# Calculated change in volume per atom and distance to the site's neighbours for point defects in crystals that contain germanium

Below are 9 point defects in crystals that contain germanium, each with its change in volume per atom and distance to the site's neighbours as calculated with SevenNet-0 in SevenNet.

```
crystal   crystal structure                                                               defect  change in volume (%)  mean distance to neighbours (Å)
Ni2Ge              P6_3/mmc                                           Si-doped, cell of 36 atoms                 -0.65                           2.4922
Mg2Ge          antifluorite                                           Li-doped, cell of 48 atoms                 -0.31                           2.7894
Pd2SiGe              Pmn2_1                                                             12.5% Ga                 -0.22                           2.6793
Zr3Ge3N8                 R3                                            C-doped, cell of 28 atoms                 -0.09                           1.9712
Ge                  diamond                                                             3.12% As                  0.38                           2.5269
Si3Ge3N8               R-3m                                                              3.12% C                  0.60                           1.9251
WGe2                   Immm  Hf-doped, +0.8% biaxial strain in the (100) plane, cell of 27 atoms                  1.55                           2.8405
Si3Ge5                 P3m1                                           Sb-doped, cell of 32 atoms                  1.98                           2.6245
Mo2Si3Ge               Amm2                                                             16.7% In                  4.77                           2.7660
```

The change in volume per atom and the distance to the site's neighbours vary here without any clear connection. The distance to the site's neighbours ranges from 1.9251 Å for Si3Ge3N8 with 3.12% C up to 2.8405 Å for Hf-doped WGe2.